### Computed densities of states near the Fermi level for a set of crystals that contain palladium

The table lists the densities of states near the Fermi level of 10 crystals that contain palladium, calculated with optB88-vdW in CP2K. The geometries come from an earlier relaxation with PBEsol. The mean atomic mass follows directly from each formula and is not a calculated quantity.

| crystal | mean atomic mass (u) | DOS within 0.2 eV of the Fermi level (states/eV per atom) |
|---|---|---|
| TiHgPd2 (Heusler) | 115.3 | 0.86 |
| TiPdSi2 (Pmc2_1) | 52.6 | 0.41 |
| TiZnPd2 (Heusler) | 81.5 | 0.79 |
| Ni2Pd3PtSi3 (Amm2) | 79.6 | 0.21 |
| TiPd2Ir (Heusler) | 113.2 | 0.90 |
| NiPd2IrGe2 (P-4m2) | 101.5 | 0.36 |
| Pd2Pt (P-3m1) | 136.0 | 1.84 |
| PdGe (Pnma) | 89.5 | 0.29 |
| TiAgPd2 (Heusler) | 92.1 | 0.96 |
| LiAl2Pd (Heusler) | 41.8 | 0.22 |

The highest density of states near the Fermi level in the table belongs to Pd2Pt (1.84 states/eV per atom), the lowest to Ni2Pd3PtSi3 (0.21 states/eV per atom). Crystals with a higher mean atomic mass tend to have a higher density of states near the Fermi level as well. Compare TiHgPd2 and TiAgPd2. The mean atomic mass is higher for TiHgPd2 (115.3 u) than for TiAgPd2 (92.1 u), while the density of states near the Fermi level is lower for TiHgPd2 (0.86 states/eV per atom) than for TiAgPd2 (0.96 states/eV per atom).